The following table holds calculated values of the Drude plasma energy, electron mean free path at 300 K, Fermi velocity and mean nearest-neighbour distance for 9 crystals of space group Cmcm. The calculations were done with PBEsol in the unnamed plane-wave code.

| crystal | Drude plasma energy (eV) | electron mean free path at 300 K (nm) | mean Fermi velocity (×10⁵ m/s) | mean nearest-neighbour distance (Å) |
|---|---|---|---|---|
| MoB | 6.900 | 6.4 | 5.86 | 2.07 |
| TaB | 5.153 | 18.0 | 6.68 | 2.13 |
| HfB | 4.940 | 6.0 | 4.13 | 2.20 |
| NbP | 4.556 | 4.8 | 4.21 | 2.48 |
| ZrSi | 3.640 | 20.4 | 4.92 | 2.58 |
| ScSi | 3.927 | 9.2 | 4.30 | 2.58 |
| ZrAl | 4.283 | 4.3 | 3.93 | 2.75 |
| YGe | 3.774 | 8.1 | 4.65 | 2.80 |
| CaSn | 3.075 | 7.7 | 4.21 | 3.06 |

Of all crystals listed, MoB has the highest Drude plasma energy, at 6.900 eV, and CaSn the lowest, at 3.075 eV. Where the mean nearest-neighbour distance is larger, the Drude plasma energy is mostly lower. Against this tendency, ZrAl has a larger mean nearest-neighbour distance than ZrSi (2.75 Å against 2.58 Å) and still a higher Drude plasma energy (4.283 eV against 3.640 eV). Averaged over the 3 crystals that contain boron, the Drude plasma energy comes to 5.664 eV. The other crystals give a mean of 3.876 eV.